## Band gaps of crystals that contain oxygen

For 8 crystals that contain oxygen, the table gives the band gaps. The calculations used r2SCAN+rVV10 as implemented in VASP. The structures used here had been relaxed with PBEsol. The column for mean atomic mass is derived from the formula alone.

| crystal | structure | mean atomic mass (u) | band gap (eV) |
|---|---|---|---|
| NbWMoO9 | P4mm | 43 | 0.000 |
| LaFe2BiO6 | R3 | 56 | 0.000 |
| NaScTi2O6 | P4/mmm | 26 | 1.853 |
| ZrTiPb2O6 | Pmm2 | 65 | 2.679 |
| NaLiO | P4/nmm | 15 | 4.116 |
| BaCaZr2O6 | Imm2 | 46 | 4.271 |
| ZrO2 | P4_2/nmc | 41 | 4.575 |
| Y2O3 | Ia-3 | 45 | 4.666 |

We find no clear link between the band gap and the mean atomic mass here.